### Computed values of band gap and effective electron mass in crystals that contain silver

The workflow computed band gap and effective electron mass for 12 crystals that contain silver. It used PBE as the method and GPAW 26.7.0 as the program. The results are collected in the following table. The crystal structures were relaxed beforehand with PBEsol.

```
crystal,structure,band gap (eV),electron mass (mₑ)
Ag6AsPS8,Pm,0.58,0.177
Ag5IBrCl3,Imm2,0.71,0.222
CsRbInAgCl6,F-43m,0.88,0.272
AlAgAs2P2,C2,0.97,0.249
V2AgHO6,R3,1.04,1.725
K4AgAuSbAs,Cm,1.09,0.326
Y2Ti4AgAuO12,Pm,1.45,6.225
MnCdAg2Cl6,R3,1.46,0.305
TaNbAg2O6,R3,1.64,0.612
Al3Cu2AgO6,C2/m,1.76,0.625
CsRbInAgF6,F-43m,1.86,0.443
Al2TlAgF8,I4/mmm,3.05,1.527
```

In this table, a larger effective electron mass tends to go with a larger band gap. The tendency has exceptions. The tendency does not hold for every pair. For V2AgHO6, the effective electron mass is larger than for CsRbInAgF6 (1.725 mₑ and 0.443 mₑ), but the band gap is smaller (1.04 eV and 1.86 eV). A further exception concerns Y2Ti4AgAuO12 and Al3Cu2AgO6. Of the two, Y2Ti4AgAuO12 has the larger effective electron mass: 6.225 mₑ compared with 0.625 mₑ. Yet the band gap of Y2Ti4AgAuO12 is smaller than that of Al3Cu2AgO6: 1.45 eV compared with 1.76 eV. The 4 crystals that contain oxygen have a mean effective electron mass of 2.297 mₑ. The other crystals have a mean effective electron mass of 0.440 mₑ. The effective electron mass ranges from 0.177 mₑ for Ag6AsPS8 to 6.225 mₑ for Y2Ti4AgAuO12.